**Results: mean nearest-neighbour distance and formation energy for crystals of space group Cm that contain antimony**

I used VASP 6.6.1 with PBEsol to calculate the mean nearest-neighbour distance and formation energy of the 7 crystals of space group Cm that contain antimony in this table. The mean atomic mass column comes straight from the formula, not from the calculations.

| crystal | mean atomic mass (u) | mean nearest-neighbour distance (Å) | formation energy (eV/atom) |
|---|---|---|---|
| In2Sb2Te5Se | 119 | 2.906 | -0.20 |
| Al2In3Sb2P3 | 73 | 2.485 | -0.20 |
| Al4Sb3P | 63 | 2.527 | -0.17 |
| Ni3AgSn2Sb | 92 | 2.527 | -0.15 |
| Al3Ga3InSb7 | 90 | 2.664 | -0.10 |
| Ga2InSb3 | 103 | 2.673 | -0.09 |
| B4Sb3P | 55 | 2.110 | 0.27 |

In2Sb2Te5Se has the largest mean nearest-neighbour distance in the table, 2.906 Å, and B4Sb3P has the smallest mean nearest-neighbour distance, 2.110 Å. As a rule in this table, a larger mean nearest-neighbour distance goes together with a higher mean atomic mass. I note Al4Sb3P against Al2In3Sb2P3 as an exception: the mean nearest-neighbour distance is 2.527 Å vs. 2.485 Å, so the mean nearest-neighbour distance of Al4Sb3P is larger, while its mean atomic mass, 63 u, is lower than the 73 u I get for Al2In3Sb2P3.